For this report, 10 point defects in crystals that contain carbon were studied. Their distance to the site's neighbours, change in volume per atom and density of states near the Fermi level, as calculated with LDA in CP2K 2026.2, are shown in the table.

```
crystal      crystal structure                                            defect  mean distance to neighbours (Å)  change in volume (%)  DOS within 0.4 eV of the Fermi level (states/eV per atom)
Si3Ge2C                   P3m1                        Sn-doped, cell of 24 atoms                           2.4410                  2.29                                                      0.149
TiCrC2                    R-3m                        Mo-doped, cell of 28 atoms                           2.0921                  2.00                                                      0.501
Si4C                     I-4m2                                           2.5% Sb                           2.4507                  1.17                                                      0.108
Si2GeC                  P6_3mc                                          6.25% Ga                           2.1340                  0.69                                                      0.139
Si3Ge3Sn2C2                R3m                        Sb-doped, cell of 30 atoms                           2.1970                  0.57                                                      0.192
Si3GeSnC3                 P3m1                        In-doped, cell of 32 atoms                           2.6319                  0.20                                                      0.155
V2SiC                     R-3m                                           14.3% N                           1.9588                 −0.01                                                      0.865
VInC2                     P3m1                                             25% N                           1.8616                 −1.75                                                      0.506
Si3C                     P-4m2  16.7% P, +1.2% biaxial strain in the (001) plane                           2.2477                 −2.66                                                      0.223
YCI                       C2/m                                            25% Sc                           2.4431                 −2.95                                                      0.249
```

The highest density of states near the Fermi level is found for V2SiC with 14.3% N and the lowest for Si4C with 2.5% Sb, with values of 0.865 states/eV per atom and 0.108 states/eV per atom. The distance to the site's neighbours and the density of states near the Fermi level tend to move in opposite directions, so a larger distance to the site's neighbours usually comes with a lower density of states near the Fermi level. YCI with 25% Sc and Si2GeC with 6.25% Ga go against this tendency. YCI with 25% Sc has the larger distance to the site's neighbours of the two (2.4431 Å against 2.1340 Å), but its density of states near the Fermi level (0.249 states/eV per atom) is higher than that of Si2GeC with 6.25% Ga (0.139 states/eV per atom). A mean density of states near the Fermi level of 0.159 states/eV per atom is found for the 4 crystals that contain germanium, while the other crystals have a mean of 0.409 states/eV per atom.